## Crystals that contain indium: effective hole mass, effective electron mass and band gap

Below are the calculated effective hole mass, effective electron mass and band gap of 7 crystals that contain indium. The calculations used LDA as implemented in GPAW 26.7.0 with local orbitals. Structural relaxation was carried out in advance with PBEsol, and the values were calculated for those structures. The mean atomic mass in the table comes from the formula of each crystal rather than from the calculations.

| crystal | structure | hole mass (mₑ) | electron mass (mₑ) | mean atomic mass (u) | band gap (eV) |
|---|---|---|---|---|---|
| Al2In2SeS3 | Pm | 0.520 | 0.33 | 57.3 | 1.340 |
| CaGaInTe4 | I-4 | 0.485 | 0.22 | 105.0 | 0.636 |
| AlInCdSe4 | I-4 | 0.306 | 0.13 | 81.4 | 1.319 |
| MgGaInTe4 | I-4 | 0.221 | 0.11 | 102.7 | 1.080 |
| GaInP2 | Pmn2_1 | 0.160 | 0.07 | 61.6 | 0.893 |
| Al3Ga2InAs6 | Pm | 0.141 | 0.05 | 65.4 | 0.767 |
| Al3Ga2InSb6 | Pm | 0.082 | 0.03 | 88.8 | 0.458 |

If the crystals are listed by effective electron mass, their effective hole masses come out in the same order as well. In effective electron mass, the table spans from Al3Ga2InSb6, at 0.03 mₑ, up to Al2In2SeS3, at 0.33 mₑ. The band gaps obtained with LDA are usually somewhat smaller than the measured ones.